**Calculated maximum gap near the Fermi level and maximum atomic spin moment of point defects in crystals that contain oxygen**

This table contains maximum gap near the Fermi level and maximum atomic spin moment of 9 point defects in crystals that contain oxygen. The values come from r2SCAN calculations run in VASP 6.6.1. The geometries were taken from a previous relaxation with LDA.

\begin{tabular}{lrrrr}
\hline
crystal & crystal structure & defect & max. gap near the Fermi level (eV) & max. spin moment of an atom (μB) \\
\hline
La2Si3O9 & P6\_3/m & Ga-doped, cell of 28 atoms & 5.0 & 0.121 \\
MgO & rock salt & Mg vacancy, cell of 53 atoms & 5.9 & 0.177 \\
SiO2 & P3\_221 & Sb-doped, cell of 27 atoms & 3.2 & 0.235 \\
ScIn3O6 & R3 & Pb-doped, cell of 40 atoms & 1.6 & 0.238 \\
Na3ClO & Pm-3m & Na vacancy, cell of 34 atoms & 2.9 & 0.308 \\
MgZnO2 & P-4m2 & Ag-doped, cell of 32 atoms & 1.5 & 0.343 \\
Mg2NbAlO6 & R3 & Al vacancy, cell of 39 atoms & 3.7 & 0.391 \\
ScNbPb2O6 & Amm2 & Nb interstitial, cell of 31 atoms & 0.4 & 0.648 \\
CrClO & – & 25\% Se, sheet & 0.4 & 2.863 \\
\hline
\end{tabular}

Maximum gap near the Fermi level and maximum atomic spin moment tend to move in opposite directions here. Crystals with a larger maximum gap near the Fermi level mostly show a smaller maximum atomic spin moment. The tendency does not hold for the Al vacancy in Mg2NbAlO6 compared with Pb-doped ScIn3O6. With maximum gap near the Fermi level values of 3.7 eV and 1.6 eV, their maximum atomic spin moments are 0.391 μB and 0.238 μB, so the maximum atomic spin moment of the Al vacancy in Mg2NbAlO6 is larger.